Listed: density and volume per atom of 8 crystals that contain phosphorus. All values were calculated with SevenNet-0+D3(BJ) in SevenNet 0.13.0.

\begin{tabular}{lrrr}
\hline
crystal & structure & density (g/cm³) & volume per atom (Å³) \\
\hline
AgPO3 & Fd-3m & 6.15 & 10.09 \\
Al3GaAs2P2 & Pm & 3.51 & 21.45 \\
Ga4Sb3P & P-4m2 & 5.36 & 26.14 \\
Al2AsP & P3m1 & 3.09 & 21.47 \\
NbPO5 & P4/nmm & 3.92 & 12.35 \\
CaIn2P2 & P6\_3/mmc & 4.51 & 24.44 \\
Rb2Ti2Cu2PN3 & Fmm2 & 4.15 & 18.67 \\
Al2SbP & P-4m2 & 3.58 & 23.99 \\
\hline
\end{tabular}

No clear relation between the volume per atom and the density is seen in this table. Densities were obtained as the mean atomic mass over the volume per atom. Masses are in u and volumes in Å³, so the ratio was multiplied by 1.6605 to give g/cm³. The largest volume per atom in the table is found for Ga4Sb3P (26.14 Å³), the smallest for AgPO3 (10.09 Å³).